**Mean nearest-neighbour distance and band gap of films that contain lead**

The table below lists the mean nearest-neighbour distance and band gap of 6 films that contain lead, all calculated with PW91 in VASP.

| crystal | crystal structure | film | mean nearest-neighbour distance (Å) | band gap (eV) |
|---|---|---|---|---|
| NaPb(0001) | – | 12 Å, Na at the surface | 3.477 | 0.00 |
| SnPb2S3(100) | Immm | 8.3 Å | 2.700 | 1.14 |
| PbSe(001) | rock salt | 9.2 Å | 3.010 | 0.78 |
| Cu2Au2SnPb(001) | – | 13 Å, Pb at the surface | 2.751 | 0.00 |
| LiPb(0001) | – | 12 Å, Li at the surface | 3.081 | 0.00 |
| InPb(0001) | – | 12 Å, In at the surface | 3.521 | 0.00 |

Of the crystals listed, InPb(0001) has the largest mean nearest-neighbour distance, 3.521 Å, and SnPb2S3(100) the smallest, 2.700 Å. As a rule, though not always, a crystal with a larger band gap has a smaller mean nearest-neighbour distance. The trend does not hold for PbSe(001) and Cu2Au2SnPb(001). With 0.78 eV, PbSe(001) has the larger band gap (against 0.00 eV for Cu2Au2SnPb(001)), but its mean nearest-neighbour distance is larger: 3.010 Å against 2.751 Å.